**Crystals of three elements: mean nearest-neighbour distance and formation energy**

We calculate the mean nearest-neighbour distance and formation energy of 11 crystals of three elements with MACE-MPA-0+D3(BJ), running MACE, and collect the results in this table. The mean atomic mass column needs only the formula of each crystal, not a calculation.

| crystal | mean atomic mass (u) | mean nearest-neighbour distance (Å) | formation energy (eV/atom) |
|---|---|---|---|
| Cd3S3O10 (P2_1) | 37 | 1.666 | -1.49 |
| CsClO3 (R3m) | 43 | 1.845 | -1.04 |
| AlIn5N6 (P31m) | 57 | 2.051 | -0.29 |
| TaAgO3 (R3c) | 67 | 2.086 | -2.17 |
| HgSbS3 (P-1) | 84 | 2.386 | -0.08 |
| ZrHf2S6 (C2/m) | 71 | 2.536 | -1.68 |
| HfSn3S8 (C2/m) | 66 | 2.562 | -0.82 |
| Zr3HfSe8 (P-4m2) | 90 | 2.681 | -1.10 |
| GaIn3Te4 (P3m1) | 116 | 2.745 | -0.28 |
| Au2ICl (P4mm) | 139 | 2.836 | -0.08 |
| Sr2TeSe (R-3m) | 95 | 3.175 | -1.95 |

The table's largest mean nearest-neighbour distance belongs to Sr2TeSe (3.175 Å), its smallest to Cd3S3O10 (1.666 Å). As a rule, though not without exceptions, the mean atomic mass is higher where the mean nearest-neighbour distance is larger. HfSn3S8 and HgSbS3 run against this tendency: HfSn3S8 has the larger mean nearest-neighbour distance (2.562 Å against 2.386 Å), yet its mean atomic mass is lower (66 u against 84 u).